The following table holds band gap and mean nearest-neighbour distance of 8 films that contain gallium, as computed with PBEsol in VASP 6.6.1.

| crystal | crystal structure | film | band gap (eV) | mean nearest-neighbour distance (Å) |
|---|---|---|---|---|
| GaInN2(010) | Cm | 8.4 Å | 0.783 | 1.960 |
| Al4GaP5(11-20) | R3m | 7.7 Å | 1.247 | 2.334 |
| Ga2In3P5(100) | C2 | 9.0 Å | 1.048 | 2.423 |
| Mg3Al4Ga2Cu3(001) | – | 11 Å, Ga at the surface | 0.000 | 2.531 |
| GaCuAuSn(10-10) | – | 7 Å, Ga at the surface | 0.000 | 2.560 |
| Ga2BiP(110) | – | 9 Å, P at the surface | 0.000 | 2.484 |
| Ga2AuBi3(11-20) | P6/mmm | 10.9 Å | 0.000 | 2.894 |
| Ga2AsP(110) | – | 8 Å, P at the surface | 1.055 | 2.378 |

The mean nearest-neighbour distance and the band gap tend to move in opposite directions: a larger mean nearest-neighbour distance usually comes with a smaller band gap. Ga2AsP(110) and GaInN2(010) do not fit the tendency. With the larger mean nearest-neighbour distance (2.378 Å against 1.960 Å), Ga2AsP(110) still has the larger band gap (1.055 eV against 0.783 eV). For the 4 entries that contain phosphorus, the mean band gap comes to 0.838 eV. The other entries give 0.196 eV.